This table gives the formation energy, band gap on the k-point mesh and maximum atomic spin moment for 9 crystals that contain oxygen. The values come from calculations with PBE+U, done in VASP 6.6.1. A gap below 0.1 eV counts as zero.

```
crystal,formation energy (eV/atom),gap on the k-point mesh (eV),max. spin moment of an atom (μB)
MnTlBO3 (P6_3/mmc),-2.00,2.4,4.6
Mn2Ag2TeO6 (C2/m),-1.43,0.7,4.6
Mn9ZnCo2O16 (C2),-1.93,1.2,4.5
Cs2Mn3O4 (C2/c),-1.77,1.6,4.5
MnCu2SiO5 (P4/nmm),-1.83,0.0,4.3
Li6Fe5SbO12 (C2),-1.96,1.8,4.3
Mn2Ni2Ir2O9 (P-3c1),-1.38,0.0,4.3
Mn3AgO6 (Cc),-1.64,0.5,3.9
Cs2KCrO3 (P2_13),-1.70,1.3,2.9
```

Most crystals with a higher formation energy have a smaller band gap on the k-point mesh. The rule is not strict. Mn2Ag2TeO6 and MnCu2SiO5 go against this tendency. The formation energy of Mn2Ag2TeO6 is higher, -1.43 eV/atom against -1.83 eV/atom. Yet its band gap on the k-point mesh is larger, 0.7 eV against 0.0 eV. The formation energy is highest for Mn2Ni2Ir2O9, with -1.38 eV/atom. It is lowest for MnTlBO3, with -2.00 eV/atom.